## Table of maximum atomic spin moments for crystals that contain nickel

I used SIESTA 5.4.2 with LDA to calculate the maximum atomic spin moments of 8 crystals that contain nickel. The table collects the results. The crystal structures come from an earlier relaxation with PBEsol. The mean atomic mass is listed for reference and follows from the formula alone.

\begin{tabular}{lrrr}
\hline
crystal & structure & mean atomic mass (u) & max. spin moment of an atom (μB) \\
\hline
FeNiB2 & I4\_1md & 34.0 & 0.797 \\
NiO & R-3m & 37.3 & 1.178 \\
Fe6NiPtB8 & C2 & 42.2 & 1.270 \\
MnFeNi6 & Pmm2 & 57.9 & 2.780 \\
Fe2Co3Ni3 & Pmc2\_1 & 58.1 & 2.632 \\
Fe2Co3Ni3Pd & P31m & 63.4 & 2.500 \\
MnFe2Ni5Pd4 & Pmm2 & 73.8 & 3.716 \\
Mn2Fe2CoNiPt2 & Pc & 91.2 & 2.694 \\
\hline
\end{tabular}

As a rule, the maximum atomic spin moment and the mean atomic mass rise together in this table, though not in every case. One deviation concerns MnFeNi6 and Fe2Co3Ni3Pd: with 2.780 μB against 2.500 μB, MnFeNi6 has the larger maximum atomic spin moment, yet its mean atomic mass, 57.9 u, is lower than the 63.4 u of Fe2Co3Ni3Pd. In this table the largest maximum atomic spin moment belongs to MnFe2Ni5Pd4, with 3.716 μB, and the smallest maximum atomic spin moment to FeNiB2, with 0.797 μB.

Not all of the crystals here are known to be makeable, and calculations of this kind do not decide it. Some exist only on paper.